The table below lists the density and mean nearest-neighbour distance of 13 crystals that contain tungsten, which I calculated with PBE in CP2K. I have included the mean atomic mass, but it was not calculated in the same sense as the other columns. It comes from the formula alone. The densities I get from PBE are usually slightly too low, because the volumes come out slightly larger than measured.

```
crystal    structure  density (g/cm³)  mean nearest-neighbour distance (Å)  mean atomic mass (u)
WS3           P4/nmm            3.569                                 2.23                  70.0
K2WBr5Cl        I4mm            4.030                                 2.76                  77.4
WSe3          P6/mmm            5.314                                 2.48                 105.2
TaWMo2Si8       Cmm2            7.785                                 2.63                  65.1
Zr2TaWSi4       Pmmm            8.262                                 2.62                  82.4
WMoSi3Ge        P4mm            8.568                                 2.62                  72.8
VWGe4           F222            9.363                                 2.60                  87.6
Al5PtW2       P4/mmm            9.442                                 2.73                  87.2
Hf2Ti2WC5        R3m           10.417                                 2.21                  69.7
Hf3WO8         P-4m2           10.842                                 2.06                  70.6
WMo2C3         P-6m2           10.874                                 2.20                  68.6
HfWN2          P-6m2           14.703                                 2.20                  97.6
W5MoN6         P-6m2           14.801                                 2.18                  91.6
```

Where the density is higher, the mean nearest-neighbour distance is mostly smaller. Not every pair fits. For Al5PtW2 and WS3 the density is 9.442 g/cm³ and 3.569 g/cm³, the mean nearest-neighbour distance 2.73 Å and 2.23 Å, so Al5PtW2 has the larger mean nearest-neighbour distance in spite of its higher density. The mean nearest-neighbour distance ranges from 2.06 Å for Hf3WO8 up to 2.76 Å for K2WBr5Cl.